The calculations cover 13 films that contain lithium. They were run with rigid-ion Morse in LAMMPS 22 Jul 2025. The table collects the resulting mean nearest-neighbour distance and surface energy.

| crystal | crystal structure | film | mean nearest-neighbour distance (Å) | surface energy (J/m²) |
|---|---|---|---|---|
| CaLi2SiO4(100) | I-42m | 5.0 Å | 1.7676 | 1.19 |
| Li2GeO3(100) | Cmc2_1 | 4.8 Å | 1.7720 | 0.72 |
| CaLi2GeO4(100) | I-42m | 5.1 Å | 1.8381 | 1.09 |
| Li2ZnGeO4(010) | C2/m | 5.8 Å | 1.8542 | 1.71 |
| Li2TiCoO4(010) | C2/m | 5.9 Å | 1.8937 | 1.61 |
| Li2TiO3(010) | C2/c | 8.6 Å | 1.8963 | 2.11 |
| LiCuO(110) | I4/mmm | 6.0 Å | 1.8994 | 0.30 |
| Li2SnO3(100) | Cmc2_1 | 15.1 Å | 1.9193 | 0.70 |
| LiScO2(001) | P4_12_12 | 8.2 Å | 1.9786 | 1.32 |
| Li2O(111) | antifluorite | 21.4 Å | 1.9987 | 0.65 |
| LiFeO2(001) | I4_1/amd | 4.2 Å | 2.0028 | 2.18 |
| Li2MnO2(0001) | P-3m1 | 20.9 Å | 2.0344 | 0.69 |
| Li2ZrO3(010) | C2/c | 13.6 Å | 2.0366 | 3.02 |

In this table, knowing the mean nearest-neighbour distance of a crystal tells us little about its surface energy. The range of the mean nearest-neighbour distance runs from 1.7676 Å for CaLi2SiO4(100) to 2.0366 Å for Li2ZrO3(010).